For 8 crystals that contain selenium, we calculated the band gap and effective electron mass with LDA in CP2K, and the results are collected below. Structures were not relaxed in these runs but taken from a prior relaxation with r2SCAN. No calculation is needed for the mean atomic mass, which is fixed by the chemical formula.

| crystal | structure | band gap (eV) | mean atomic mass (u) | electron mass (mₑ) |
|---|---|---|---|---|
| Mg5SeS4 | Imm2 | 2.6 | 32.9 | 0.219 |
| Mg5Se2S3 | I-4m2 | 2.5 | 37.6 | 0.205 |
| Mg5Se2S3 | Cm | 2.5 | 37.6 | 0.205 |
| MgZn5TeSe3S2 | Pm | 0.6 | 65.0 | 0.104 |
| MgCd7Se2S6 | P3m1 | 0.5 | 72.6 | 0.085 |
| Zn3Te2Se | P3m1 | 0.5 | 88.4 | 0.078 |
| Cd2SeS | I2_12_12_1 | 0.5 | 84.0 | 0.054 |
| Cd5Te4Se | I-4 | 0.4 | 115.1 | 0.038 |

The effective electron mass is largest for Mg5SeS4 and smallest for Cd5Te4Se, at 0.219 mₑ and 0.038 mₑ respectively. Broadly speaking, crystals whose mean atomic mass is higher mostly have a smaller effective electron mass. This does not hold for Zn3Te2Se and Cd2SeS. The mean atomic mass of Zn3Te2Se is higher (88.4 u against 84.0 u), but its effective electron mass of 0.078 mₑ is larger than the 0.054 mₑ of Cd2SeS. Of the crystals in the table, 5 contain magnesium. Their mean effective electron mass is 0.164 mₑ, while that of the others is 0.057 mₑ.